Effective electron mass and effective hole mass for sheets that contain selenium

The values in the table are not measured but calculated: effective electron mass and effective hole mass for 14 sheets that contain selenium, obtained with r2SCAN+rVV10 in VASP 6.6.1. Before these calculations, the structures were relaxed with a different method, PBE+D3(BJ).

\begin{tabular}{lrrr}
\hline
crystal & form & electron mass (mₑ) & hole mass (mₑ) \\
\hline
GaIn5Te2Se4 & single layer & 0.19 & 0.26 \\
Hf2SeS3 & single layer & 0.41 & 0.24 \\
GaInTeSe & 2 layers & 0.14 & 0.25 \\
WMoSe4 & 2 layers & 0.70 & 1.19 \\
BiSbTe2Se & single layer & 0.14 & 0.53 \\
PtSnSe3S & single layer & 0.48 & 0.40 \\
Sb2TeSeS & single layer & 0.15 & 0.35 \\
Bi2TeSe2 & 3 layers & 0.11 & 0.30 \\
ZrHf3Se8 & 2 layers & 0.35 & 0.20 \\
Ta2Se5 & 2 layers & 0.37 & 0.51 \\
Ga2InSe2S & 2 layers & 0.18 & 4.10 \\
Hf3TeSe5 & 2 layers & 0.33 & 0.18 \\
WSeS & 3 layers & 0.59 & 0.96 \\
Sn2SeS3 & 2 layers & 0.36 & 0.47 \\
\hline
\end{tabular}

In this set, no crystal has an effective hole mass above that of Ga2InSe2S (4.10 mₑ), and none has one below that of Hf3TeSe5 (0.18 mₑ). The effective electron mass does not follow the effective hole mass in any clear way for these crystals. A mean effective hole mass of 1.54 mₑ is found for the 3 crystals that contain indium, and one of 0.48 mₑ for the rest.